Below you will find 12 crystals of space group P4/mmm, together with their elastic constant C12, maximum zone-centre phonon frequency without LO shift and elastic constant C11. These numbers were calculated using UPET and PET-OMat-S. The mean atomic mass in the table is not a result of the calculations. It follows directly from the chemical formula.

```
crystal    C12 (GPa)  max. phonon at Γ, no LO shift (cm⁻¹)  C11 (GPa)  mean atomic mass (u)
Sr2ZrVO6        79.9                                   803     299.95                  41.3
Fe2SnPbO6      123.4                                   567     177.89                  53.4
LaTiSO2        150.2                                   447     265.83                  50.2
TaNbN2         331.9                                   432     377.37                  75.5
TiAl5Co         52.8                                   368     204.84                  34.5
Al2CuAg         58.4                                   302     154.42                  56.3
Mg4As2Se        16.7                                   282      96.85                  46.6
Ta2CuRu        218.2                                   171     227.83                 131.6
HgSnTeS         36.6                                   161      54.47                 119.7
LuIn2Pt         97.0                                   155     118.53                 149.9
InAu2Pd        113.2                                   147     146.96                 153.8
CuGeTeSe        77.0                                   129     104.88                  85.7
```

The maximum zone-centre phonon frequency without LO shift ranges from 129 cm⁻¹ for CuGeTeSe up to 803 cm⁻¹ for Sr2ZrVO6. In most cases, a crystal whose mean atomic mass is higher has a lower maximum zone-centre phonon frequency without LO shift.

Compared with TiAl5Co, Fe2SnPbO6 has the higher mean atomic mass (53.4 u against 34.5 u), yet its maximum zone-centre phonon frequency without LO shift of 567 cm⁻¹ is higher than the 368 cm⁻¹ of TiAl5Co. The same thing happens with TaNbN2 and Mg4As2Se. Although TaNbN2 has a higher mean atomic mass than Mg4As2Se (75.5 u versus 46.6 u), its maximum zone-centre phonon frequency without LO shift is higher (432 cm⁻¹ versus 282 cm⁻¹). The mean maximum zone-centre phonon frequency without LO shift is 606 cm⁻¹ for the 3 crystals that contain oxygen, and 239 cm⁻¹ for those that do not.